Here we list Young's modulus and maximum zone-centre phonon frequency without LO shift for 9 crystals of space group C2/m. The calculations used PET-OMAD-S and were run in UPET 0.3.1.

| crystal | Young's modulus (GPa) | max. phonon at Γ, no LO shift (cm⁻¹) |
|---|---|---|
| W6Mo | 305.0 | 228 |
| W2Mo5 | 267.6 | 243 |
| TaNbAl6 | 207.5 | 340 |
| BaSrPd4Sb4 | 60.5 | 190 |
| Sc2AlIn3N6 | 268.1 | 591 |
| Sc5GaN6 | 337.8 | 673 |
| Pb7SeS6 | 64.5 | 209 |
| Sc5AlN6 | 380.6 | 680 |
| Sn6Te3Se2S | 63.5 | 141 |

Sc5AlN6 has the highest Young's modulus in the table, 380.6 GPa. BaSrPd4Sb4 has the lowest Young's modulus, 60.5 GPa. The table shows a trend. Where the maximum zone-centre phonon frequency without LO shift is higher, the Young's modulus is mostly higher. One exception is TaNbAl6. It has a higher maximum zone-centre phonon frequency without LO shift than W6Mo (340 cm⁻¹ against 228 cm⁻¹), but its Young's modulus is lower (207.5 GPa against 305.0 GPa). For the 3 crystals that contain scandium, the Young's modulus averages 328.8 GPa. For the remaining crystals it averages 161.4 GPa.